Calculations with PBE, run in GPAW, supply the maximum gap near the Fermi level and defect formation energy of the 11 zirconium vacancies in the table.

| crystal | crystal structure | defect | max. gap near the Fermi level (eV) | defect formation energy (eV) |
|---|---|---|---|---|
| ZrSiC2 | P3m1 | Zr vacancy (site 2 of 3), cell of 35 atoms | 0.56 | 7.52 |
| ZrSO | P4/nmm | Zr vacancy, cell of 23 atoms | 1.43 | 9.98 |
| ZrTiO4 | I-4m2 | Zr vacancy, cell of 29 atoms | 2.19 | 16.12 |
| Zr2SiGeO8 | Cmm2 | Zr vacancy (site 2 of 2), cell of 23 atoms | 2.19 | 14.91 |
| Zr2HfTiO8 | I-4 | Zr vacancy (4-fold site), cell of 23 atoms | 2.87 | 15.97 |
| ZrO2 | I4_1/amd | Zr vacancy, cell of 29 atoms | 3.28 | 6.88 |
| BaZrO3 | Cmmm | Zr vacancy, +0.8% biaxial strain in the (110) plane, cell of 29 atoms | 3.34 | 16.10 |
| ZrHfO4 | P-4m2 | Zr vacancy, +2.4% biaxial strain in the (001) plane, cell of 23 atoms | 3.41 | 15.68 |
| Zr3HfO8 | Pmm2 | Zr vacancy (site 2 of 2), cell of 23 atoms | 3.51 | 16.04 |
| Zr3GeO8 | I-42m | Zr vacancy (4-fold site), cell of 23 atoms | 3.54 | 16.22 |
| Sr2ZrSnO6 | I4/m | Zr vacancy, cell of 39 atoms | 3.91 | 16.37 |

The table shows a tendency for the maximum gap near the Fermi level to increase along with the defect formation energy. The Zr vacancy in ZrTiO4 and the Zr vacancy in ZrHfO4 run against this trend: the Zr vacancy in ZrTiO4 has the higher defect formation energy (16.12 eV against 15.68 eV), yet its maximum gap near the Fermi level is smaller, 2.19 eV against 3.41 eV. A further exception involves the Zr vacancy in Zr2SiGeO8 and the Zr vacancy in ZrO2. The defect formation energy of the Zr vacancy in Zr2SiGeO8 is higher than that of the Zr vacancy in ZrO2 (14.91 eV versus 6.88 eV), but the maximum gap near the Fermi level of the Zr vacancy in Zr2SiGeO8, at 2.19 eV, is smaller than the 3.28 eV of the Zr vacancy in ZrO2.

The calculations treat the defects as neutral and take the pure elements as the source and sink of exchanged atoms.